## Table of minimum direct gaps for crystals of space group Cm

We ran r2SCAN+D3(BJ) calculations in VASP 6.6.1 on 12 crystals of space group Cm, and the table shows the resulting minimum direct gaps. The crystal structures used here had been relaxed beforehand with r2SCAN. While the other values are calculated, the mean atomic mass is read off from the composition given by the formula.

| crystal | mean atomic mass (u) | minimum direct gap (eV) |
|---|---|---|
| MgZn3O4 | 36 | 1.8 |
| Al4Ga2AsP5 | 40 | 2.0 |
| Al2AsP | 40 | 2.2 |
| Al6As5P | 47 | 2.2 |
| Al5SbAs3P | 51 | 1.1 |
| AlGaIn4N6 | 53 | 1.0 |
| AlGa3As2P2 | 56 | 1.7 |
| Al5In2As6P | 60 | 1.7 |
| Ga2InAsP2 | 65 | 1.3 |
| Ga3InAs2P2 | 67 | 1.1 |
| Ga6As5P | 69 | 1.1 |
| Bi3SbTe3Se3 | 137 | 0.7 |

The minimum direct gap and the mean atomic mass broadly move in opposite directions here, with a larger minimum direct gap typically paired with a lower mean atomic mass. The tendency does not hold for Al5In2As6P and Al5SbAs3P. Although the minimum direct gap of Al5In2As6P is larger (1.7 eV against 1.1 eV), its mean atomic mass is higher than that of Al5SbAs3P (60 u against 51 u). Averaged over the 7 crystals that contain aluminium, the minimum direct gap is 1.7 eV, compared with 1.2 eV for the rest.